# Mean nearest-neighbour distance and formation energy computed for crystals of space group Imm2

For 12 crystals of space group Imm2, mean nearest-neighbour distance and formation energy were computed at the SevenNet-l3i5+D3(BJ) level with SevenNet 0.13.0, as listed below. Mean atomic mass comes from the formula, not from the calculations.

| crystal | mean nearest-neighbour distance (Å) | formation energy (eV/atom) | mean atomic mass (u) |
|---|---|---|---|
| YScAl3N5 | 2.07 | -1.403 | 28.48 |
| Si2GeSnO8 | 1.81 | -2.130 | 31.29 |
| ZrSiGe2O8 | 1.87 | -2.258 | 32.71 |
| YAl2InO6 | 1.95 | -2.841 | 35.37 |
| B5SbAs2P2 | 2.03 | -0.084 | 38.76 |
| Si3Sn3N8 | 1.91 | -0.373 | 39.46 |
| BaTi2SnO6 | 1.99 | -2.752 | 44.78 |
| SrCaSn2O6 | 2.14 | -2.342 | 46.11 |
| Al5SbAs2P2 | 2.43 | -0.401 | 46.85 |
| Ga5SbAs2P2 | 2.43 | -0.282 | 68.22 |
| AlIn2SbAs2 | 2.60 | -0.165 | 88.04 |
| Al2GaBi3 | 2.76 | 0.140 | 125.10 |

Al2GaBi3 has the largest mean nearest-neighbour distance in the table, 2.76 Å, and Si2GeSnO8 the smallest, 1.81 Å. Crystals with a higher mean atomic mass mostly have a larger mean nearest-neighbour distance as well. The trend breaks for Si3Sn3N8 and YScAl3N5. Although the mean atomic mass of Si3Sn3N8 is higher, at 39.46 u against 28.48 u, its mean nearest-neighbour distance of 1.91 Å is smaller than the 2.07 Å of YScAl3N5.